**Density of states near the Fermi level and work function across films that contain palladium**

Values for density of states near the Fermi level and work function of 7 films that contain palladium come from optB88-vdW calculations run in CP2K. All structures had been relaxed with r2SCAN before these runs.

| crystal | crystal structure | film | DOS within 0.2 eV of the Fermi level (states/eV per atom) | work function (eV) |
|---|---|---|---|---|
| PdAs2(001) | Pa-3 | 12.0 Å | 0.315 | 5.099 |
| Pd6Si2Ge(10-10) | P-62m | 5.7 Å | 0.308 | 4.800 |
| AlPd(110) | P2_13 | 13.7 Å | 0.360 | 4.580 |
| TiPdGe(10-10) | P-62m | 13.2 Å | 0.542 | 4.448 |
| SrPd2Ge2(100) | I4/mmm | 6.5 Å | 0.534 | 3.757 |
| SrPd2BiP(110) | I4mm | 6.6 Å | 0.411 | 3.692 |
| Sr2AlPd2(100) | Fdd2 | 7.7 Å | 0.715 | 3.032 |

The work function and the density of states near the Fermi level tend to move in opposite directions: larger work function, lower density of states near the Fermi level. One exception is TiPdGe(10-10). Its work function is larger than that of SrPd2BiP(110) (4.448 eV vs 3.692 eV), but its density of states near the Fermi level is higher (0.542 states/eV per atom vs 0.411 states/eV per atom). At 5.099 eV, the work function of PdAs2(001) is the largest here. The work function of Sr2AlPd2(100), 3.032 eV, is the smallest. Split the table: the 3 crystals that contain strontium average 3.494 eV in work function, the others 4.732 eV.